### Films that contain carbon: computed density of states near the Fermi level and work function

LDA calculations with CP2K 2026.2 were performed for 10 films that contain carbon, and the resulting density of states near the Fermi level and work function are given in the table. Structural relaxation was performed separately, using PBE, before the properties were computed.

```
crystal           crystal structure   film  DOS within 0.2 eV of the Fermi level (states/eV per atom)  work function (eV)
Si3Ge3Sn2C2(010)                 Cm  7.5 Å                                                        0.2                4.59
Ge3C(11-20)                    P3m1  3.6 Å                                                        0.2                4.32
Si4C(110)                      C2/m  9.5 Å                                                        0.3                4.51
Si4Ge4SnC(100)                 Imm2  5.7 Å                                                        0.3                4.63
Si2GeC(010)                      Cm  5.2 Å                                                        0.4                5.14
VSiC2(11-20)                   P3m1  6.3 Å                                                        0.5                4.64
TiAlC2(10-10)                  R-3m  4.4 Å                                                        0.5                3.95
Si3GeC2(100)                   Imm2  4.9 Å                                                        0.5                5.23
Zr2CN(10-10)                   R-3m  5.7 Å                                                        0.6                4.09
V3CN2(10-10)                  P-3m1  7.6 Å                                                        0.7                4.65
```

Si3Ge3Sn2C2(010) and VSiC2(11-20) have nearly the same work function (4.59 eV and 4.64 eV) but clearly different densities of states near the Fermi level (0.2 states/eV per atom and 0.5 states/eV per atom). Within this table, the density of states near the Fermi level shows no systematic dependence on the work function. Averaged over the 5 crystals that contain germanium, the density of states near the Fermi level amounts to 0.3 states/eV per atom. The average over the rest of the table is 0.5 states/eV per atom.